The transverse speed of sound, lattice parameter a and estimated Vickers hardness of 9 crystals of space group P-43m that contain phosphorus were calculated with SevenNet-0 in SevenNet 0.13.0, and the results are collected in the following table.

\begin{tabular}{lrrr}
\hline
crystal & transverse speed of sound (km/s) & a (Å) & estimated Vickers hardness (GPa) \\
\hline
GaB3P4 & 3.5 & 4.766 & 6.3 \\
Ga4PN3 & 2.8 & 4.832 & 6.2 \\
Ga3BP4 & 3.0 & 5.252 & 5.5 \\
Al4AsP3 & 3.6 & 5.558 & 5.1 \\
Al3InP4 & 3.3 & 5.614 & 5.0 \\
Ga4As3P & 2.4 & 5.681 & 4.4 \\
AlIn3P4 & 2.6 & 5.841 & 4.3 \\
GaIn3P4 & 2.5 & 5.845 & 4.2 \\
Ga4Sb3P & 1.8 & 6.031 & 2.4 \\
\hline
\end{tabular}

- Here the estimated Vickers hardness and the lattice parameter a put the crystals in opposite orders, without exception.
- Taking the 3 crystals that contain indium as one group, we find a mean lattice parameter a of 5.767 Å, and for all other crystals 5.353 Å.
- Of all the crystals in the table, Ga4Sb3P has the largest lattice parameter a, 6.031 Å, and GaB3P4 the smallest, 4.766 Å.